**Distance to the site's neighbours and change in volume per atom in point defects in crystals that contain silicon**

The table holds calculated distance to the site's neighbours and change in volume per atom. It covers 11 point defects in crystals that contain silicon. The calculations used MACE-MPA-0 in MACE.

```
crystal,crystal structure,defect,mean distance to neighbours (Å),change in volume (%)
Mo3Si,Pm-3n,"As-doped, cell of 32 atoms",2.79,0.36
RuSi,CsCl type,"Hf-doped, cell of 32 atoms",2.64,1.99
WSi2,I4/mmm,25% Cr,2.60,-1.88
Si4Ge3C,R3m,6.25% In,2.56,1.88
LaAlSi,I4_1md,"Ge-doped, cell of 30 atoms",2.51,0.32
BaAlSi,P-6m2,12.5% Ga,2.50,1.00
SiC,R3m,12.5% As,2.37,8.36
SrSiO3,cubic perovskite,"Bi-doped, cell of 40 atoms",2.31,17.39
Zr2SiGeO8,I-4,"Hf-doped, cell of 24 atoms",2.22,-0.78
Si3C,Pm,"Al-doped, cell of 24 atoms",2.11,0.79
Si2Ge3SnN8,Pm,12.5% C,1.95,1.73
```

The change in volume per atom ranges from −1.88 % for WSi2 with 25% Cr to 17.39 % for Bi-doped SrSiO3. The distance to the site's neighbours does not predict the change in volume per atom here. No clear tendency is visible.